Computed mean nearest-neighbour distance, work function and density of states near the Fermi level of films with (001) faces

The table lists 12 films with (001) faces with their mean nearest-neighbour distance, work function and density of states near the Fermi level, calculated with PBEsol in VASP.

```
crystal,crystal structure,film,mean nearest-neighbour distance (Å),work function (eV),DOS within 0.2 eV of the Fermi level (states/eV per atom)
LaSi(001),Pnma,9.0 Å,2.760,3.289,0.954
TiPt(001),Pmma,14.5 Å,2.694,3.927,1.009
FeNi(001),–,"8 Å, Fe at the surface",2.377,4.261,0.907
Al7Rh2Ru2(001),–,"9 Å, Ru at the surface",2.414,4.435,0.684
Zn2Cu5(001),C2/m,11.6 Å,2.483,4.611,0.337
Ni2PdSi3(001),–,"8 Å, Pd at the surface",2.280,4.630,0.412
PdPt3Ru(001),–,"14 Å, Pd at the surface",2.672,4.637,1.134
Ni3Pd2As10(001),–,"9 Å, Pd at the surface",2.350,4.854,0.503
InP(001),rock salt,8.2 Å,2.692,4.854,0.567
NiAs2(001),–,"9 Å, Ni at the surface",2.274,4.866,0.487
CoNi2Si6(001),Immm,11.3 Å,2.294,4.908,0.213
Pd(001),Fd-3m,4.8 Å,2.561,5.008,1.948
```

Comparing any two crystals, the one with the higher density of states near the Fermi level usually has the larger mean nearest-neighbour distance too. The tendency does not hold for Ni3Pd2As10(001) and Zn2Cu5(001). Although Ni3Pd2As10(001) has the higher density of states near the Fermi level, 0.503 states/eV per atom compared with 0.337 states/eV per atom, its mean nearest-neighbour distance of 2.350 Å is smaller than the 2.483 Å of Zn2Cu5(001). Pd(001) has the highest density of states near the Fermi level in the table, 1.948 states/eV per atom, and CoNi2Si6(001) the lowest, 0.213 states/eV per atom. Averaged over the 5 crystals that contain nickel, the density of states near the Fermi level is 0.504 states/eV per atom. For the remaining crystals the mean is 0.948 states/eV per atom.